**Calculated band gaps of crystals of space group Cm**

Below are the band gaps of 16 crystals of space group Cm. They were calculated with PBEsol. The program was Quantum ESPRESSO. Mean atomic mass comes directly from the formula. The calculations do not produce it.

| crystal | mean atomic mass (u) | band gap (eV) |
|---|---|---|
| ScAl2GaN4 | 28.1 | 3.006 |
| ScGa2BN4 | 31.4 | 2.115 |
| Sc4AlGa2InN8 | 35.8 | 0.839 |
| Sc4In3N7 | 44.5 | 1.557 |
| Ta2NbPO10 | 46.1 | 2.196 |
| AlGa2InP3N | 48.5 | 0.000 |
| CdGe2SnN4 | 54.1 | 0.215 |
| Zn5Se2S3 | 58.1 | 1.469 |
| In5BP3N3 | 60.0 | 0.000 |
| KYHg2Cl8 | 67.7 | 1.917 |
| NiCu2Ag | 73.4 | 0.000 |
| TaNb3As4P4 | 73.6 | 0.000 |
| Al5In2Sb5P2 | 73.9 | 0.384 |
| Ga2In4Sb3P3 | 88.1 | 0.000 |
| Cd5HgTe5Se | 123.3 | 0.241 |
| Hg2SeS | 128.1 | 0.000 |

In most cases, the crystal with the larger band gap has the lower mean atomic mass. Al5In2Sb5P2 and AlGa2InP3N go against this tendency. The band gap of Al5In2Sb5P2 is larger, at 0.384 eV against 0.000 eV. Yet its mean atomic mass is higher, at 73.9 u against 48.5 u.